For 13 crystals that contain tellurium, the table reports the band gap and volume per atom, computed at the PBEsol level in the unnamed code.

| crystal | structure | band gap (eV) | volume per atom (Å³) |
|---|---|---|---|
| MgZnTe2 | I-42d | 1.77 | 30.57 |
| BaTe | rock salt | 1.46 | 41.82 |
| Mg2Cd2HgTe5 | C2 | 1.01 | 33.89 |
| ZnCdTe2 | R3m | 0.71 | 30.96 |
| Cd3TeSe2 | Cmc2_1 | 0.57 | 30.02 |
| RhAsTe | P2_13 | 0.51 | 19.39 |
| Pb2TeSe | Pmmn | 0.32 | 30.90 |
| GeTe | P4/nmm | 0.19 | 25.73 |
| Mn2Cd3Te5 | R-3m | 0.00 | 25.24 |
| FeIrTeC | Pmn2_1 | 0.00 | 14.73 |
| Ga2CuAgTe3Se | Pc | 0.00 | 27.00 |
| CdTe | rock salt | 0.00 | 26.98 |
| NbV2Te6 | C2/m | 0.00 | 24.13 |

- Across the table, the band gap mostly rises with the volume per atom, though not in every case.
- The tendency does not hold for Ga2CuAgTe3Se and RhAsTe. Although the volume per atom of Ga2CuAgTe3Se is larger (27.00 Å³ compared with 19.39 Å³), its band gap, 0.00 eV, is smaller than that of RhAsTe, 0.51 eV.
- Although their volume per atom is almost equal, 30.57 Å³ for MgZnTe2 and 30.90 Å³ for Pb2TeSe, the band gap differs markedly: 1.77 eV against 0.32 eV.